**Calculated minimum direct gaps of crystals of space group P6_3/mmc**

In the table that follows, 6 crystals of space group P6_3/mmc are listed together with their minimum direct gaps. These values were not measured but calculated, with r2SCANh in VASP 6.6.1. Relaxation of the crystal structures had been carried out earlier, with r2SCAN. The mean atomic mass was not a result of the calculations. It followed directly from the formula.

```
crystal  mean atomic mass (u)  minimum direct gap (eV)
AlCuO2                     31                     3.69
AlCuS2                     39                     2.65
Ge                         73                     0.52
CsMgI3                    108                     4.42
CsMnI3                    114                     3.86
CsNiI3                    114                     2.51
```

Among the crystals of the table, CsMgI3 had the largest minimum direct gap, at 4.42 eV, and Ge the smallest, at 0.52 eV. In this table, knowing the minimum direct gap of a crystal said little about its mean atomic mass. Crystals that contain iodine, of which there were 3, had a mean minimum direct gap of 3.60 eV, compared with 2.29 eV for all others.